## Results for crystals of space group P-43m: density and longitudinal speed of sound

Using UPET 0.3.1 with PET-OMAD-S, we computed the density and longitudinal speed of sound of 15 crystals of space group P-43m. The table gives the values. The column for mean atomic mass came from the formula alone, not from the calculations.

| crystal | mean atomic mass (u) | density (g/cm³) | longitudinal speed of sound (km/s) |
|---|---|---|---|
| Y3ScPt4Sb4 | 131.59 | 9.6 | 4.2 |
| Cd3HgTe4 | 131.03 | 6.3 | 3.0 |
| GaB3P4 | 28.26 | 3.5 | 8.7 |
| Cd3HgSe4 | 106.71 | 6.3 | 3.4 |
| Mg7CdSi4 | 32.91 | 2.6 | 6.3 |
| Cu4I3Cl | 83.79 | 5.7 | 3.5 |
| Cu3SbTe4 | 102.85 | 7.1 | 3.1 |
| Zn3CdSe4 | 78.05 | 5.5 | 4.1 |
| Cu4BrCl3 | 55.05 | 4.7 | 4.0 |
| Cd3HgS4 | 83.26 | 5.6 | 3.8 |
| Ge7C | 65.05 | 5.5 | 5.0 |
| Zn3CuS4 | 48.49 | 4.3 | 5.0 |
| CdHg3S4 | 105.30 | 6.9 | 3.4 |
| Mg3ZnS4 | 33.32 | 2.5 | 5.8 |
| In3BN4 | 51.41 | 6.9 | 6.4 |

In most cases, the crystals with the higher longitudinal speed of sound showed the lower mean atomic mass. Y3ScPt4Sb4 and Cu4I3Cl went against the tendency. The longitudinal speed of sound was higher for Y3ScPt4Sb4 (4.2 km/s) than for Cu4I3Cl (3.5 km/s), while the mean atomic mass of Y3ScPt4Sb4 (131.59 u) was higher than that of Cu4I3Cl (83.79 u). Averaged over the 4 crystals that contain mercury, the longitudinal speed of sound was 3.4 km/s. For the remaining crystals the mean was 5.1 km/s. The longitudinal speed of sound ranged from 3.0 km/s for Cd3HgTe4 to 8.7 km/s for GaB3P4. Along Cd3HgS4 3.8 km/s, Cd3HgSe4 3.4 km/s, Cd3HgTe4 3.0 km/s, with one element stepping down its group, each step lowered the longitudinal speed of sound.